The table lists the mean nearest-neighbour distances of 18 crystals that contain tin, calculated at the r2SCAN level with VASP. Values of the mean atomic mass follow from the formula of each crystal and are not calculation results.

| crystal | mean atomic mass (u) | mean nearest-neighbour distance (Å) |
|---|---|---|
| In2Sn3O6 (I4/mmm) | 62 | 2.147 |
| Sn3TeSe2 (P-3m1) | 107 | 3.045 |
| Si3Sn5C2 (Cm) | 70 | 2.226 |
| Cu2SnS3 (Cm) | 57 | 2.305 |
| HfSn3Se8 (R-3m) | 97 | 2.702 |
| Ba3HfSn2S9 (Cmmm) | 74 | 2.689 |
| WSnS4 (P-4m2) | 72 | 2.473 |
| Sn4SeS3 (C2/m) | 81 | 2.908 |
| In2AgAu4Sn (Pmm2) | 156 | 2.800 |
| SnGeSiC (Pmn2_1) | 58 | 2.144 |
| SnBiO4 (I-4m2) | 65 | 2.105 |
| Si5SnC2 (P-42m) | 35 | 2.075 |
| SnPb3 (I-42d) | 185 | 3.139 |
| ZnBeGeSnP4 (I-4) | 49 | 2.285 |
| CaSn2PbO6 (I-42m) | 58 | 2.154 |
| SiGeSn2S8 (Pmmm) | 50 | 2.400 |
| SnTe (CsCl type) | 123 | 3.366 |
| Na2SnAs2 (Ibam) | 63 | 2.741 |

- The mean nearest-neighbour distance ranges from 2.075 Å for Si5SnC2 to 3.366 Å for SnTe.
- Crystals with a larger mean nearest-neighbour distance tend to have a higher mean atomic mass.
- A counterexample is given by SiGeSn2S8 and SnBiO4. With a mean nearest-neighbour distance of 2.400 Å, SiGeSn2S8 exceeds SnBiO4 (2.105 Å) in this respect, but its mean atomic mass, 50 u, is lower than the 65 u found for SnBiO4.